This table contains minimum direct gaps of 8 crystals that contain indium, computed at the SCAN level with GPAW. The calculations were performed on structures relaxed in advance with LDA. The mean atomic mass is not a calculated result. It follows directly from the chemical formula.

| crystal | minimum direct gap (eV) | mean atomic mass (u) |
|---|---|---|
| Al5InN6 (R3) | 3.62 | 27.8 |
| ScAlInN3 (P3m1) | 2.77 | 38.1 |
| GaInO3 (R3c) | 2.56 | 46.5 |
| AlGa4In3P8 (R3m) | 1.48 | 56.1 |
| Ga2InP3 (Cc) | 2.00 | 57.9 |
| In2BAsP2 (Imm2) | 1.00 | 62.9 |
| AlIn7As2P6 (Pm) | 1.12 | 72.9 |
| GaIn7As2P6 (Pm) | 0.88 | 75.6 |

Where the minimum direct gap is larger, the mean atomic mass is usually lower. Not all crystals follow this pattern. For Ga2InP3, the minimum direct gap is 2.00 eV and thus larger than the 1.48 eV of AlGa4In3P8, while the mean atomic mass of Ga2InP3 (57.9 u) is higher than that of AlGa4In3P8 (56.1 u). Of the listed crystals, Al5InN6 has the largest minimum direct gap, at 3.62 eV, and GaIn7As2P6 the smallest, at 0.88 eV.